## Calculated density and volume per atom of crystals that contain oxygen

For 7 crystals that contain oxygen, we calculated the density and volume per atom with MACE-MPA-0, using MACE 0.3.16, and gathered the results in the table. The mean atomic mass is simply worked out from the formula, not calculated like the other properties.

| crystal | mean atomic mass (u) | density (g/cm³) | volume per atom (Å³) |
|---|---|---|---|
| Al3In5O12 (P1) | 42.4 | 6.5 | 10.85 |
| K5Li3O4 (P-43m) | 23.4 | 2.1 | 18.46 |
| WAsO4 (I4_1/a) | 53.8 | 8.2 | 10.94 |
| V2O5 (I4/mmm) | 26.0 | 2.7 | 16.05 |
| CeLu2YO6 (R32) | 67.5 | 7.8 | 14.32 |
| Li2HfMoO6 (C2) | 38.4 | 5.0 | 12.76 |
| BaMgC2O6 (R-3c) | 28.2 | 3.6 | 12.83 |

There is a clear tendency here for a larger volume per atom to come with a lower density. Compare CeLu2YO6 with Li2HfMoO6. CeLu2YO6 has a larger volume per atom, 14.32 Å³ against 12.76 Å³, and still its density, at 7.8 g/cm³, is higher than that of Li2HfMoO6, at 5.0 g/cm³. CeLu2YO6 is the denser of the two even though each of its atoms has more room. The reason is that its atoms are heavier on average, 67.5 u against 38.4 u for Li2HfMoO6. Density is mean atomic mass divided by volume per atom, so the heavier atoms more than make up for the extra volume.